The table below gives the Debye temperature, volume per atom and Poisson's ratio for 8 crystals of space group Cm that contain nitrogen, all of them calculated with PET-MAD-S 1.6 in UPET.

| crystal | elastic Debye temperature (K) | volume per atom (Å³) | Poisson's ratio |
|---|---|---|---|
| In6Sb2As2PN | 228 | 27.2 | 0.31 |
| Ga6As3P2N | 380 | 19.8 | 0.24 |
| Y2GaIn3N6 | 359 | 15.7 | 0.35 |
| AlGa2In3N6 | 501 | 13.2 | 0.29 |
| AlGa3PN3 | 582 | 13.1 | 0.27 |
| Al3GaIn2N6 | 618 | 12.1 | 0.27 |
| Hf3NbC2N2 | 517 | 11.8 | 0.22 |
| Ta4VCN4 | 614 | 10.5 | 0.19 |

I observe a general tendency for the volume per atom to be larger in crystals whose Poisson's ratio is higher, with some exceptions. An exception is AlGa2In3N6: its Poisson's ratio of 0.29 is higher than that of Ga6As3P2N (0.24), but its volume per atom is smaller, 13.2 Å³ compared with 19.8 Å³.